Calculations with optB86b-vdW, performed in VASP, yield the lattice parameter c and mean nearest-neighbour distance of the 6 crystals of space group P6_222 listed below. Unlike the other columns, the mean atomic mass is obtained from the formula and not from calculation.

```
crystal  mean atomic mass (u)  c (Å)  mean nearest-neighbour distance (Å)
SiO2                       20  5.575                               1.6194
GeO2                       35  6.010                               1.7691
TiO2                       27  6.307                               1.8177
MoSi2                      51  6.597                               2.5647
SnO2                       50  6.653                               1.9438
MoGe2                      80  6.808                               2.6648
```

With respect to the lattice parameter c, the extremes are MoGe2 at 6.808 Å and SiO2 at 5.575 Å. A larger mean nearest-neighbour distance goes, as a rule, with a larger lattice parameter c. A counterexample is provided by MoSi2 and SnO2. The mean nearest-neighbour distance is 2.5647 Å for MoSi2 and 1.9438 Å for SnO2, so that of MoSi2 is larger. The lattice parameter c is 6.597 Å for MoSi2 and 6.653 Å for SnO2, so that of MoSi2 is smaller. In the series SiO2 5.575 Å, GeO2 6.010 Å, SnO2 6.653 Å, a single element is replaced by the next one down its group, and the lattice parameter c rises at each step.